# Work function and density of states near the Fermi level of films with (100) faces that contain tin: calculated values

This table contains 10 films with (100) faces that contain tin. For each, the work function and density of states near the Fermi level were calculated with LDA in VASP.

\begin{tabular}{lrrrr}
\hline
crystal & crystal structure & film & work function (eV) & DOS within 0.2 eV of the Fermi level (states/eV per atom) \\
\hline
La3Sn7(100) & Cmmm & 6.8 Å & 3.96 & 0.658 \\
Sc2Ni2Sn(100) & P4/mbm & 3.5 Å & 3.47 & 0.629 \\
MoSnO4(100) & Cmmm & 13.2 Å & 4.72 & 0.504 \\
Cu3Sn(100) & Pmmn & 4.2 Å & 4.80 & 0.498 \\
Sn(100) & I4\_1/amd & 17.3 Å & 4.28 & 0.483 \\
MgSn(100) & Pmmn & 5.3 Å & 3.69 & 0.449 \\
Pt4Si2GeSn(100) & – & 7 Å, Sn at the surface & 4.95 & 0.371 \\
Ag2PdSn(100) & Pmmn & 9.3 Å & 4.94 & 0.366 \\
Si2Ge2SnC(100) & Imm2 & 5.6 Å & 5.01 & 0.311 \\
Ag3Sn(100) & Pmmn & 7.1 Å & 4.77 & 0.289 \\
\hline
\end{tabular}

La3Sn7(100) shows the highest density of states near the Fermi level in the table, 0.658 states/eV per atom. The lowest density of states near the Fermi level, 0.289 states/eV per atom, belongs to Ag3Sn(100). Ordering the crystals by work function shows that the density of states near the Fermi level is generally lower where the work function is larger. MoSnO4(100) and MgSn(100) depart from this tendency. The work function of MoSnO4(100) is larger (4.72 eV against 3.69 eV), but its density of states near the Fermi level is higher (0.504 states/eV per atom against 0.449 states/eV per atom). Cu3Sn(100) and Ag3Sn(100) have nearly the same work function (4.80 eV and 4.77 eV) but clearly different densities of states near the Fermi level (0.498 states/eV per atom and 0.289 states/eV per atom).